# A table of surface energy and maximum atomic spin moment for films with (110) faces that contain copper

Here we present surface energy and maximum atomic spin moment for 8 films with (110) faces that contain copper, all calculated with PBE in Quantum ESPRESSO.

| crystal | crystal structure | film | surface energy (J/m²) | max. spin moment of an atom (μB) |
|---|---|---|---|---|
| Co2Cu(110) | I4/mmm | 5.4 Å | 2.074 | 1.90 |
| Ni2CuIr(110) | Pmmm | 4.2 Å | 1.860 | 0.66 |
| VAlCoCu(110) | P4mm | 5.9 Å | 1.811 | 0.00 |
| FeCu3(110) | P4/mmm | 3.6 Å | 1.637 | 2.85 |
| ZrTiCu2(110) | P4/mmm | 8.9 Å | 1.611 | 0.25 |
| MnAlCoCu(110) | P4mm | 6.3 Å | 1.600 | 3.52 |
| MnAl2Cu(110) | P4/mmm | 6.0 Å | 1.477 | 3.07 |
| MnZn2Cu(110) | P4/mmm | 7.7 Å | 1.358 | 3.59 |

As a general tendency, the surface energy is lower in crystals whose maximum atomic spin moment is larger. Co2Cu(110) and VAlCoCu(110) go against this trend: Co2Cu(110) has the larger maximum atomic spin moment of the two (1.90 μB against 0.00 μB), yet its surface energy is higher (2.074 J/m² against 1.811 J/m²). The mean maximum atomic spin moment comes to 3.39 μB across the 3 crystals that contain manganese, and to 1.13 μB across the others. The maximum atomic spin moment is largest for MnZn2Cu(110) (3.59 μB) and smallest for VAlCoCu(110) (0.00 μB).